Calculated transverse speed of sound, Young's modulus and lattice parameter a of crystals with the zinc-blende structure

The table lists the transverse speed of sound, Young's modulus and lattice parameter a of 7 crystals with the zinc-blende structure. All values were calculated with rev-vdW-DF2 in VASP 6.6.1.

| crystal | transverse speed of sound (km/s) | Young's modulus (GPa) | a (Å) |
|---|---|---|---|
| ZnO | 2.642 | 108.03 | 4.5936 |
| CdSe | 1.587 | 37.66 | 6.1534 |
| BAs | 4.920 | 282.23 | 4.8060 |
| InN | 2.736 | 133.66 | 5.0244 |
| BN | 10.533 | 864.12 | 3.6185 |
| BP | 7.399 | 366.61 | 4.5387 |
| SiC | 7.681 | 436.51 | 4.3723 |

The lattice parameter a and the transverse speed of sound tend to move in opposite directions. A larger lattice parameter a mostly goes with a lower transverse speed of sound. One exception is BAs. It has a larger lattice parameter a than ZnO (4.8060 Å against 4.5936 Å), but a higher transverse speed of sound (4.920 km/s against 2.642 km/s).